## Calculated transverse speed of sound, longitudinal speed of sound and formation energy of crystals that contain cobalt

Using the unnamed code, the transverse speed of sound, longitudinal speed of sound and formation energy of 14 crystals that contain cobalt were calculated with PBEsol. The results are set out in the table below.

\begin{tabular}{lrrr}
\hline
crystal & transverse speed of sound (km/s) & longitudinal speed of sound (km/s) & formation energy (eV/atom) \\
\hline
Al5Co4Ru (P4/mmm) & 4.31 & 7.364 & -0.616 \\
CoNiRu2 (Pmmm) & 3.69 & 6.641 & 0.162 \\
ZrTiCo2As2 (P-4m2) & 3.53 & 6.305 & -0.903 \\
V2CoNi2Si4 (P3m1) & 3.51 & 7.012 & -0.261 \\
CoRuMo2 (P4/mmm) & 3.44 & 6.525 & 0.049 \\
FeCo8 (I4/mmm) & 3.44 & 6.449 & 0.021 \\
ZrCoGe2 (P4/nmm) & 3.32 & 5.709 & -0.630 \\
Al3CoNiCu (Amm2) & 3.30 & 6.297 & -0.336 \\
Al2CoRh (C2/m) & 3.20 & 6.159 & -0.466 \\
Nb5VCoRh (Pmm2) & 3.19 & 6.116 & -0.158 \\
CrCoRuSi (F-43m) & 3.06 & 6.579 & -0.326 \\
FeCoNi (P3m1) & 2.68 & 5.687 & 0.037 \\
MnCoIrGe (F-43m) & 2.47 & 5.208 & -0.212 \\
CoPt3 (Cu3Au type) & 2.35 & 4.620 & -0.052 \\
\hline
\end{tabular}

Ordering the crystals by transverse speed of sound does not bring any evident order to their formation energy. The formation energy ranges from -0.903 eV/atom for ZrTiCo2As2 to 0.162 eV/atom for CoNiRu2. The transverse speed of sound of ZrTiCo2As2 (3.53 km/s) is close to that of V2CoNi2Si4 (3.51 km/s). Their formation energy, however, differs clearly: -0.903 eV/atom against -0.261 eV/atom.